For 11 films with (111) faces, I calculated the ionisation energy, minimum direct gap and electron affinity with HSE06@PBE in GPAW. The results are in the table below. All structures had first been relaxed with PBEsol, and the calculations were made on those.

\begin{tabular}{lrrrrr}
\hline
crystal & crystal structure & film & ionisation energy (eV) & minimum direct gap (eV) & electron affinity (eV) \\
\hline
Rb2Se(111) & antifluorite & 4.6 Å & 3.6 & 2.686 & 1.203 \\
C(111) & diamond & 12.3 Å, H-capped & 4.1 & 3.385 & 0.716 \\
Li2Te(111) & antifluorite & 14.9 Å & 4.9 & 3.767 & 1.543 \\
Si(111) & diamond & 18.8 Å, H-capped & 5.0 & 2.352 & 3.597 \\
Li2S(111) & antifluorite & 16.4 Å & 5.3 & 4.401 & 0.884 \\
Mg2OsH6(111) & Fm-3m & 11.5 Å & 6.0 & 4.561 & 1.399 \\
Cs2TeCl6(111) & Fm-3m & 18.1 Å & 6.6 & 3.553 & 3.074 \\
Cs2HfCl6(111) & Fm-3m & 6.0 Å & 7.8 & 5.927 & 1.902 \\
Cs2SnCl6(111) & Fm-3m & 6.0 Å & 7.9 & 4.352 & 3.517 \\
SrCl2(111) & fluorite & 8.0 Å & 8.2 & 6.845 & 1.655 \\
SrF2(111) & fluorite & 13.3 Å & 9.5 & 8.533 & 1.040 \\
\hline
\end{tabular}

In the table, SrF2(111) has the highest ionisation energy and Rb2Se(111) the lowest ionisation energy, with values of 9.5 eV and 3.6 eV respectively. There is a general tendency for the minimum direct gap to be larger where the ionisation energy is higher. An exception can be seen in Si(111), whose ionisation energy (5.0 eV) is higher than that of C(111) (4.1 eV), while its minimum direct gap (2.352 eV) is smaller than that of C(111) (3.385 eV). The 4 crystals that contain chlorine have a mean ionisation energy of 7.6 eV, the others one of 5.5 eV.